Calculated values of maximum atomic spin moment, density of states near the Fermi level and work function for films that contain cobalt

We calculated the maximum atomic spin moment, density of states near the Fermi level and work function of 7 films that contain cobalt with r2SCAN+rVV10, using VASP 6.6.1, and collect the results in the table below. All calculations were performed on structures that had previously been relaxed with PBE.

\begin{tabular}{lrrrrr}
\hline
crystal & crystal structure & film & max. spin moment of an atom (μB) & DOS within 0.2 eV of the Fermi level (states/eV per atom) & work function (eV) \\
\hline
Co3Ir(0001) & P6\_3/mmc & 8.2 Å & 2.04 & 0.56 & 5.17 \\
CoPd3(111) & Cu3Au type & 4.5 Å & 2.31 & 1.14 & 5.07 \\
Fe3Co(110) & Fm-3m & 8.0 Å & 2.95 & 0.60 & 4.96 \\
Fe3Co2Ni(010) & Cmmm & 5.8 Å & 3.14 & 0.80 & 4.89 \\
CoPd(10-10) & R-3m & 6.2 Å & 2.15 & 0.88 & 4.81 \\
HfCoSi(110) & half-Heusler & 8.2 Å & 0.00 & 0.68 & 3.82 \\
Fe4Co(001) & I4/mmm & 21.4 Å & 3.13 & 0.61 & 3.80 \\
\hline
\end{tabular}

Of all entries, the maximum atomic spin moment is largest for Fe3Co2Ni(010), at 3.14 μB, and smallest for HfCoSi(110), at 0.00 μB. We find no evident connection between the work function and the maximum atomic spin moment for this set of crystals. Separating the 3 crystals that contain iron from the rest gives mean values of the maximum atomic spin moment of 3.07 μB and 1.62 μB, respectively. Although the work function is almost identical for HfCoSi(110) (3.82 eV) and Fe4Co(001) (3.80 eV), the maximum atomic spin moment differs markedly, at 0.00 μB and 3.13 μB, respectively.